Results for crystals of space group Cm: density, volume per atom and formation energy

The following table lists 14 crystals of space group Cm together with their density, volume per atom and formation energy, values that were obtained from PBE calculations carried out in the unnamed plane-wave code. It should be kept in mind that the mean atomic mass is determined by the formula and is not an outcome of the calculations.

\begin{tabular}{lrrrr}
\hline
crystal & density (g/cm³) & volume per atom (Å³) & formation energy (eV/atom) & mean atomic mass (u) \\
\hline
YSc2Al3N6 & 4.286 & 11.099 & -1.3033 & 28.7 \\
MgCuO2 & 4.138 & 12.024 & -1.4594 & 30.0 \\
Nb3Co5Ni3 & 9.060 & 12.487 & -0.1388 & 68.1 \\
Si2GeSn3C6 & 5.635 & 13.678 & 0.4789 & 46.4 \\
Pd5Pt3Si8 & 9.176 & 15.179 & -0.5972 & 83.9 \\
Ca2Mg4AsN3 & 3.077 & 15.883 & -0.6829 & 29.4 \\
Si8SnC3 & 3.057 & 17.175 & 0.2054 & 31.6 \\
Sc2Ta2AgAu & 10.861 & 19.279 & -0.0906 & 126.1 \\
Sc2TaNbAgAu & 9.592 & 19.291 & -0.0979 & 111.4 \\
MgHgS2 & 4.816 & 24.912 & -0.7850 & 72.3 \\
Cd5Se2S3 & 4.939 & 27.439 & -0.6432 & 81.6 \\
GaAlSb2 & 4.699 & 30.056 & -0.1561 & 85.1 \\
Tl3AsSeS2 & 6.551 & 30.095 & -0.3185 & 118.7 \\
AlGa2In3Sb6 & 5.179 & 33.168 & -0.1203 & 103.5 \\
\hline
\end{tabular}

Of all the crystals listed, AlGa2In3Sb6 shows the largest volume per atom (33.168 Å³), while the smallest volume per atom belongs to YSc2Al3N6 (11.099 Å³). Looking across the table, the volume per atom is mostly larger where the mean atomic mass is higher, even if this does not hold for every pair of crystals. Sc2Ta2AgAu runs against this tendency: its mean atomic mass of 126.1 u is higher than that of GaAlSb2 (85.1 u), yet its volume per atom, 19.279 Å³, is smaller than the 30.056 Å³ found for GaAlSb2.